For 15 crystals that contain manganese, Fermi velocity and net spin moment per atom were computed at the r2SCAN level using GPAW and are summarized in the table. Input structures were relaxed with PBE in a separate step.

```
crystal   structure  mean Fermi velocity (×10⁵ m/s)  net moment per atom (μB)
MnGaPtRu      F-43m                            2.78                      1.04
MnHgPI         P3m1                            2.80                      0.75
MnO2       fluorite                            3.46                      1.00
Mn2TeO         P3m1                            3.49                      2.25
Mn2PI         P-6m2                            3.58                      2.13
MnCrSe2       P-3m1                            3.99                      2.06
MnMoP2        P-3m1                            4.03                      0.54
MnInNi2     Heusler                            4.30                      1.22
MnCoNiPd       Pmm2                            4.45                      1.70
MnCo2Ge     Heusler                            5.29                      1.26
MnCdTe2      P4/mmm                            5.43                      1.22
MnCo2Si     Heusler                            5.61                      1.25
MnZnAlCu       P4mm                            6.09                      0.73
MnCd2Cu      P4/mmm                            7.47                      1.00
MnAu2        I4/mmm                            8.76                      1.39
```

- The data give no consistent trend linking net spin moment per atom to Fermi velocity.
- MnO2 and Mn2TeO have nearly equal Fermi velocity (3.46 ×10⁵ m/s and 3.49 ×10⁵ m/s) but clearly different net spin moment per atom (1.00 μB and 2.25 μB).
- Mean Fermi velocity: 3.47 ×10⁵ m/s for the 3 crystals that contain phosphorus, 5.09 ×10⁵ m/s for the rest.